Densities of states near the Fermi level of crystals of three elements

Densities of states near the Fermi level, calculated with LDA in GPAW, for 19 crystals of three elements. Values are below. Geometry came from an earlier relaxation with PBEsol, not with the method used here. Mean atomic mass here is a formula value, not an output of the runs.

```
crystal   structure  mean atomic mass (u)  DOS within 0.2 eV of the Fermi level (states/eV per atom)
ZrHf2C3      I4/mmm                  80.7                                                      0.141
SiSn2C          R3m                  69.4                                                      0.205
Ga3SbN4       P-43m                  48.4                                                      0.262
ZrTa2C3       P-3m1                  81.5                                                      0.288
CoNi2Ge6       Immm                  68.0                                                      0.358
GaAlSb2          Cm                  85.1                                                      0.391
SiGeSn2        C222                  84.5                                                      0.421
VW3N4         P-6m2                  82.3                                                      0.423
Ta4Si3Ge       Pmmm                 110.1                                                      0.423
CrFeB8         P2/m                  19.4                                                      0.440
Y2Cd3Pb3      P-6m2                 142.1                                                      0.473
WSbAs3         R-3c                 106.1                                                      0.490
LiMgIn2       F-43m                  65.2                                                      0.495
ZrCoSi4        Amm2                  43.7                                                      0.544
Al2CoPt3       P4mm                 116.4                                                      0.675
PtRuS4         Cmmm                  70.7                                                      0.897
VPd4Ge        P-6m2                  91.5                                                      0.995
BaCo2As2     I4/mmm                  81.0                                                      1.080
AlFe2Ir      P4/mmm                  82.7                                                      1.414
```

For density of states near the Fermi level, AlFe2Ir is at the top with 1.414 states/eV per atom and ZrHf2C3 at the bottom with 0.141 states/eV per atom. In this table, mean atomic mass does not track density of states near the Fermi level in any visible way. Mean density of states near the Fermi level for the 3 crystals that contain carbon: 0.211 states/eV per atom. For the rest: 0.611 states/eV per atom.